### The density and volume per atom of crystals of space group C2/c

We calculated the density and volume per atom of 10 crystals of space group C2/c with SevenNet-0 in SevenNet, and the results are listed below. The mean atomic mass is fixed by the formula, so it is not a calculated result like the rest.

| crystal | density (g/cm³) | mean atomic mass (u) | volume per atom (Å³) |
|---|---|---|---|
| RbBiO2 | 5.88 | 81.6 | 23.0 |
| Hf2N2O | 10.53 | 80.2 | 12.7 |
| LuTaO4 | 9.68 | 70.0 | 12.0 |
| Li6Hf2Se7 | 4.89 | 63.4 | 21.5 |
| Ba2TeO5 | 6.01 | 60.3 | 16.7 |
| Li6Hf2S7 | 3.73 | 41.5 | 18.5 |
| Ni4B3 | 7.48 | 38.2 | 8.5 |
| Li6Hf2O7 | 5.39 | 34.0 | 10.5 |
| Al2Si2O7 | 3.08 | 20.2 | 10.9 |
| NiH2SO5 | 3.24 | 19.2 | 9.8 |

No crystal here goes above the density of Hf2N2O, which is 10.53 g/cm³, or below that of Al2Si2O7, which is 3.08 g/cm³. As a rule of thumb, the mean atomic mass tends to be higher where the density is higher. There are exceptions. Not all crystals follow this pattern. The density is higher for Ni4B3 (7.48 g/cm³) than for Li6Hf2Se7 (4.89 g/cm³), whereas the mean atomic mass of Ni4B3 (38.2 u) is lower than that of Li6Hf2Se7 (63.4 u). Why is Li6Hf2Se7 less dense than Ni4B3 when its atoms are heavier? They take up more room, with a volume per atom of 21.5 Å³ against 8.5 Å³. Density is the mean atomic mass divided by the volume per atom, and the difference in volume outweighs the difference in mass. Swapping one element for the next heavier one in its group does not change the density consistently, as this series shows: Li6Hf2O7 5.39 g/cm³, Li6Hf2S7 3.73 g/cm³, Li6Hf2Se7 4.89 g/cm³.